## Overview of the defect formation energy and maximum shift of a host atom of point defects in crystals that contain gallium

I computed the defect formation energy and maximum shift of a host atom of 12 point defects in crystals that contain gallium at the SevenNet-0 level with SevenNet, and the table below summarizes the values.

| crystal | crystal structure | defect | defect formation energy (eV) | max. shift of a host atom (Å) |
|---|---|---|---|---|
| AlGa3O6 | R3 | Al vacancy, cell of 39 atoms | 11.747 | 0.22 |
| AlGaIn2O6 | P-6m2 | O vacancy (next to 1 Ga and 3 In), cell of 39 atoms | 4.422 | 0.27 |
| Sc2AlGaO6 | R3 | Ga-on-Sc antisite (site 1 of 2), cell of 40 atoms | 4.089 | 0.11 |
| ScGa3O6 | P-3m1 | Ga interstitial, cell of 31 atoms | 3.666 | 1.11 |
| GaAlP2 | R3m | Ga vacancy, cell of 27 atoms | 2.960 | 0.31 |
| Al3Ga2Sb5 | R3m | Sb vacancy (site 1 of 5), cell of 29 atoms | 1.722 | 0.04 |
| Y2AlGaNi8 | Cmmm | Al-on-Y antisite, cell of 36 atoms | 1.520 | 0.31 |
| Ga4In2Sb5As | Pm | Ga vacancy (site 3 of 4), cell of 23 atoms | 1.356 | 1.90 |
| Y2Ga8Co | P4/mmm | Ga vacancy (site 3 of 3), cell of 32 atoms | 0.711 | 0.27 |
| AlGaInAs3 | Cm | In-on-Ga antisite (site 2 of 2), cell of 24 atoms | 0.300 | 0.13 |
| Al5Ga3As8 | P3m1 | Ga-on-Al antisite (site 5 of 5), cell of 48 atoms | 0.261 | 0.02 |
| GaInO3 | R32 | Ga-on-In antisite, cell of 40 atoms | -0.653 | 0.19 |

The maximum shift of a host atom and the defect formation energy do not appear to be related in any clear way here. I obtain the largest maximum shift of a host atom for the Ga vacancy in Ga4In2Sb5As, with 1.90 Å, and the smallest for the Ga-on-Al antisite in Al5Ga3As8, with 0.02 Å. The defect energies are for neutral defects, taking the pure elements as the source and sink of exchanged atoms.